Data set: density and volume per atom of crystals that contain arsenic

We calculate the density and volume per atom of 9 crystals that contain arsenic with r2SCAN, running VASP, and collect the results in this table. The formula alone fixes the mean atomic mass, so this column is not a calculated result.

```
crystal          structure  density (g/cm³)  mean atomic mass (u)  volume per atom (Å³)
ZnAsS                 Pnma              4.2                    57                 22.62
AlGa2As3            Cmc2_1              4.8                    65                 22.79
Ga3Sb2As5             Imm2              5.0                    83                 27.70
In6As5P               P3m1              5.4                    91                 28.00
RbCo2As2            I4/mmm              5.8                    71                 20.24
La2AsN                Imma              6.3                    92                 24.14
BeCdPb2As4           I-42m              6.6                   104                 26.47
Sr4Pd8BiSbAs4P2       I4mm              7.6                    95                 20.59
BaHgAsF             P4/nmm              7.7                   108                 23.41
```

In most cases, a crystal whose density is higher also has a higher mean atomic mass. RbCo2As2 and Ga3Sb2As5 run against this tendency: RbCo2As2 has the higher density (5.8 g/cm³ against 5.0 g/cm³), yet its mean atomic mass is lower (71 u against 83 u). The heavier atoms of Ga3Sb2As5 would raise its density, but each occupies 27.70 Å³, while each atom of RbCo2As2 occupies 20.24 Å³. That difference in volume makes Ga3Sb2As5 the less dense crystal. At 7.7 g/cm³, the density of BaHgAsF is the highest in the table. ZnAsS sits at the other end with 4.2 g/cm³.